# Crystals that contain aluminium: calculated Young's modulus, elastic constant C12 and minimum direct gap

The table below lists the Young's modulus, elastic constant C12 and minimum direct gap of 12 crystals that contain aluminium. All values were calculated with PBE in VASP. Calculations of this kind did not establish whether all of these crystals could be made, and some of them existed only on paper.

```
crystal                    Young's modulus (GPa)  C12 (GPa)  minimum direct gap (eV)
GaAlN2 (R3m)                               276.6        108                    2.523
AlBiO3 (cubic perovskite)                  287.7        128                    1.955
Al2GaInN4 (P-42m)                          233.6        131                    1.771
Al2Ga3InN6 (P-4m2)                         238.4         48                    1.373
Al2GaAs3 (P3m1)                             99.9         39                    0.936
Al4Sb3As (P-4m2)                            77.5         21                    0.872
Al3Sb2P (I-4m2)                             83.2         24                    0.820
Al4Sb2AsP (P-42m)                           87.4         44                    0.648
TaAlFe2 (Heusler)                          346.6        129                    0.315
NbAlFe2 (Heusler)                          319.4        125                    0.270
Al3Ga2InSb6 (P31m)                          66.9         30                    0.193
AlIn3N4 (P3m1)                             157.0         96                    0.174
```

- The elastic constant C12 was highest for Al2GaInN4, at 131 GPa, and lowest for Al4Sb3As, at 21 GPa.
- In most cases, a higher elastic constant C12 was accompanied by a higher Young's modulus.
- A comparison of Al2GaInN4 and NbAlFe2 gave a contrary result: Al2GaInN4 had a higher elastic constant C12 (131 GPa, against 125 GPa for NbAlFe2), but its Young's modulus was lower (233.6 GPa, against 319.4 GPa).
- Averaged over the 4 crystals that contain antimony, the elastic constant C12 was 30 GPa, compared with 100 GPa for the remaining crystals.
- The crystals Al2GaInN4 and TaAlFe2 had nearly the same elastic constant C12 (131 GPa and 129 GPa) but clearly different values of Young's modulus (233.6 GPa and 346.6 GPa).